Calculations with PBE in SIESTA give the maximum atomic spin moment and work function of the 10 films with (001) faces listed below. The crystal structures had been relaxed with PBEsol before these calculations.

```
crystal          crystal structure                     film  max. spin moment of an atom (μB)  work function (eV)
MnSe(001)                rock salt                    7.9 Å                             4.509                4.16
Ni(001)                        fcc                    8.7 Å                             0.733                4.69
Ni2Pt(001)                    Immm                   15.5 Å                             0.842                4.01
MgMn2AlGe2(001)                  –  13 Å, Al at the surface                             2.155                4.49
MnFe2(001)                    Fmmm                   11.9 Å                             2.355                4.60
CoCu3(001)                    C2/c                    5.3 Å                             1.706                4.39
Ti3O5(001)                    Cmcm                    9.9 Å                             0.191                3.00
Fe(001)                        bcc                   12.5 Å                             3.069                3.41
MnFe2Ni3(001)                 P2/m                   18.2 Å                             2.898                4.60
FeCo(001)                     Imma                   15.9 Å                             2.840                4.67
```

For these crystals, the maximum atomic spin moment and the work function appear unrelated. The maximum atomic spin moment ranges from 0.191 μB for Ti3O5(001) to 4.509 μB for MnSe(001). The 4 crystals that contain manganese have a mean maximum atomic spin moment of 2.979 μB, the others one of 1.563 μB.